# Computed values of outward shift of the neighbours and maximum shift of a host atom for point defects in crystals that contain nitrogen

This table gives calculated values of the outward shift of the neighbours and maximum shift of a host atom for 11 point defects in crystals that contain nitrogen, with every calculation done in MACE 0.3.16 at the MACE-MPA-0 level.

<table>
<tr><th>crystal</th><th>crystal structure</th><th>defect</th><th>mean outward shift of neighbours (Å)</th><th>max. shift of a host atom (Å)</th></tr>
<tr><td>YInN2</td><td>R-3m</td><td>Y vacancy, cell of 27 atoms</td><td>0.177</td><td>0.180</td></tr>
<tr><td>Sc2InN3</td><td>P-3m1</td><td>Sc vacancy, cell of 23 atoms</td><td>0.121</td><td>0.141</td></tr>
<tr><td>Sc3AlN4</td><td>R-3m</td><td>Sc vacancy (site 1 of 2), cell of 31 atoms</td><td>0.113</td><td>0.114</td></tr>
<tr><td>AlGaIn2N4</td><td>I-4</td><td>In vacancy (site 1 of 2), +1.5% biaxial strain in the (001) plane, cell of 31 atoms</td><td>0.112</td><td>0.175</td></tr>
<tr><td>Zr4C3N</td><td>Pm-3m</td><td>Zr vacancy (next to 4 C and 2 N), cell of 31 atoms</td><td>0.102</td><td>0.118</td></tr>
<tr><td>ZrTiN2</td><td>R-3m</td><td>Zr-on-Ti antisite, cell of 28 atoms</td><td>0.070</td><td>0.071</td></tr>
<tr><td>Zr2Hf2C3N</td><td>R-3m</td><td>N vacancy, cell of 31 atoms</td><td>0.052</td><td>0.054</td></tr>
<tr><td>Zr2HfN3</td><td>I4/mmm</td><td>N vacancy (next to 1 Hf and 5 Zr), cell of 29 atoms</td><td>0.036</td><td>0.072</td></tr>
<tr><td>TiTaN2</td><td>P-3m1</td><td>N vacancy, cell of 35 atoms</td><td>0.006</td><td>0.025</td></tr>
<tr><td>AlGa6InN8</td><td>Cm</td><td>Al-on-Ga antisite (site 6 of 6), cell of 32 atoms</td><td>-0.046</td><td>0.055</td></tr>
<tr><td>AlGa2N3</td><td>Cm</td><td>Al-on-Ga antisite (site 3 of 4), cell of 24 atoms</td><td>-0.047</td><td>0.054</td></tr>
</table>

Crystals with a larger maximum shift of a host atom tend to have a larger outward shift of the neighbours as well, although this is a general tendency and not a strict rule. One exception can be seen when comparing the Al-on-Ga antisite in AlGa6InN8 with the N vacancy in Zr2Hf2C3N. Although the Al-on-Ga antisite in AlGa6InN8 has the larger maximum shift of a host atom (0.055 Å against 0.054 Å), its outward shift of the neighbours of -0.046 Å is smaller than that of the N vacancy in Zr2Hf2C3N, which is 0.052 Å. At 0.177 Å, the outward shift of the neighbours of the Y vacancy in YInN2 is the largest in the table, whereas the Al-on-Ga antisite in AlGa2N3 has the smallest outward shift of the neighbours, with -0.047 Å.